**Films that contain aluminium: surface energy and mean nearest-neighbour distance**

Each row holds one of 12 films that contain aluminium, with its surface energy and mean nearest-neighbour distance as calculated by MEAM in LAMMPS.

```
crystal        crystal structure    film  surface energy (J/m²)  mean nearest-neighbour distance (Å)
TiAlN2(11-20)               R-3m   8.7 Å                    2.6                               2.0420
AlPt(110)              CsCl type  13.0 Å                    1.9                               2.6192
AlN(110)             zinc blende  20.1 Å                    1.8                               1.8831
AlPd8(001)                I4/mmm   7.7 Å                    1.7                               2.6595
AlFe(110)              CsCl type   6.1 Å                    1.7                               2.4747
AlNi(110)              CsCl type   8.2 Å                    1.7                               2.4905
TiAl3(100)                I4/mmm  11.5 Å                    1.5                               2.8300
Al4Ni(110)                  I4/m  13.0 Å                    1.3                               2.5360
Al3Co(111)            Cu3Au type  10.9 Å                    1.2                               2.6089
MgAl4(001)                  C2/m  12.5 Å                    0.8                               2.8492
MgAl(001)                  Fd-3m   8.5 Å                    0.7                               2.8987
MgAl2(11-20)               P-3m1   4.4 Å                    0.7                               2.8029
```

The mean nearest-neighbour distance ranges from 1.8831 Å for AlN(110) to 2.8987 Å for MgAl(001). The data show a tendency for the mean nearest-neighbour distance to fall as the surface energy rises, so crystals with a higher surface energy mostly show a smaller mean nearest-neighbour distance. AlPt(110) and AlFe(110) run against this tendency: AlPt(110) has the higher surface energy (1.9 J/m² against 1.7 J/m²), yet its mean nearest-neighbour distance is larger (2.6192 Å against 2.4747 Å).